## Results for films with (110) faces that contain nitrogen: electron affinity, surface energy, mean nearest-neighbour distance and ionisation energy

Each of the 11 films with (110) faces that contain nitrogen in the table has its electron affinity, surface energy, mean nearest-neighbour distance and ionisation energy listed, as calculated with PBE in VASP 6.6.1.

\begin{tabular}{lrrrrrr}
\hline
crystal & crystal structure & film & electron affinity (eV) & surface energy (J/m²) & mean nearest-neighbour distance (Å) & ionisation energy (eV) \\
\hline
LiNO2(110) & Imm2 & 13.9 Å & 4.210 & 0.06 & 1.50 & 6.257 \\
ScAl2GaN4(110) & P4mm & 6.4 Å & 3.272 & 0.92 & 2.02 & 4.148 \\
Sc2InN3(110) & I4/mmm & 4.6 Å & 3.142 & 0.94 & 2.18 & 4.005 \\
YScN2(110) & P4/mmm & 7.1 Å & 2.978 & 0.96 & 2.28 & 3.150 \\
ScB2N3(110) & C2/m & 7.6 Å & 2.785 & 1.20 & 1.52 & 4.931 \\
Al2Ga2PN3(110) & Fmm2 & 4.8 Å & 3.660 & 1.65 & 1.88 & 4.673 \\
InAlN2(110) & I-42d & 10.1 Å & 4.343 & 1.71 & 1.94 & 5.286 \\
GaN(110) & zinc blende & 4.8 Å & 4.353 & 1.77 & 1.89 & 5.558 \\
YN(110) & rock salt & 6.9 Å & 1.910 & 1.98 & 2.23 & 2.857 \\
ScN(110) & rock salt & 16.0 Å & 3.218 & 2.65 & 2.17 & 3.299 \\
NbN(110) & I4\_1md & 7.2 Å & 2.670 & 2.72 & 2.14 & 2.787 \\
\hline
\end{tabular}

GaN(110) tops the table in electron affinity with 4.353 eV, while YN(110) comes last with 1.910 eV. There is a tendency for the ionisation energy to be higher in crystals whose electron affinity is larger. The tendency does not hold for ScN(110) and ScB2N3(110). The electron affinity of ScN(110) is larger, at 3.218 eV against 2.785 eV, but its ionisation energy is lower: 3.299 eV against 4.931 eV.